Crystals that contain tin: calculated maximum zone-centre phonon frequency without LO shift, density and minimum optical phonon frequency

The table lists the maximum zone-centre phonon frequency without LO shift, density and minimum optical phonon frequency of 7 crystals that contain tin. All values were calculated with PBE in Quantum ESPRESSO.

| crystal | max. phonon at Γ, no LO shift (cm⁻¹) | density (g/cm³) | min. optical phonon at Γ (cm⁻¹) |
|---|---|---|---|
| SnO2 (Fd-3m) | 926.72 | 2.8 | −131 |
| AgAuSn (I4/mmm) | 136.21 | 11.3 | 36 |
| SiGeSn2 (R3m) | 352.13 | 4.8 | 48 |
| Si4SnC5 (I-4m2) | 864.47 | 4.2 | 140 |
| CsRbSnCl6 (F-43m) | 282.21 | 3.1 | 26 |
| Mg3SnO4 (Pm-3m) | 366.16 | 4.4 | −203 |
| Si9Sn (R3m) | 487.23 | 2.8 | 56 |

In most cases, a higher density goes with a lower maximum zone-centre phonon frequency without LO shift. Mg3SnO4 does not fit the pattern when set beside CsRbSnCl6. Its density is higher (4.4 g/cm³ against 3.1 g/cm³). Its maximum zone-centre phonon frequency without LO shift is higher (366.16 cm⁻¹ against 282.21 cm⁻¹). As is usual for PBE, the volumes are likely slightly too large and the densities slightly too low. Imaginary phonon frequencies are written here with a negative sign. Their presence means that this form of the structure is not stable.